Point defects in crystals that contain silver: computed outward shift of the neighbours and maximum shift of a host atom

The following table holds the outward shift of the neighbours and maximum shift of a host atom of 6 point defects in crystals that contain silver. All values come from calculations with r2SCAN+D3(BJ) in the unnamed code.

```
crystal   crystal structure                               defect  mean outward shift of neighbours (Å)  max. shift of a host atom (Å)
AgCNO                  Cmcm          C vacancy, cell of 31 atoms                                  -1.4                          1.468
Cu3AgO2                R-3m         Ag vacancy, cell of 23 atoms                                  -0.3                          0.289
Nb3Ag                  P2/m         Ag vacancy, cell of 31 atoms                                   0.0                          0.191
Mg4Ag3Au              Im-3m  Mg-on-Ag antisite, cell of 64 atoms                                   0.1                          0.142
In4CuAg                I422  Cu-on-In antisite, cell of 24 atoms                                   0.0                          0.101
BaAgBi             P6_3/mmc         Ba vacancy, cell of 23 atoms                                   0.0                          0.086
```

The table shows a tendency for the maximum shift of a host atom to decrease as the outward shift of the neighbours increases. A case that does not fit is the comparison of the Mg-on-Ag antisite in Mg4Ag3Au (outward shift of the neighbours 0.1 Å, maximum shift of a host atom 0.142 Å) with the Ba vacancy in BaAgBi (outward shift of the neighbours 0.0 Å, maximum shift of a host atom 0.086 Å), where the larger outward shift of the neighbours is accompanied by a larger maximum shift of a host atom. The largest value of the outward shift of the neighbours belongs to the Mg-on-Ag antisite in Mg4Ag3Au (0.1 Å) and the smallest to the C vacancy in AgCNO (-1.4 Å).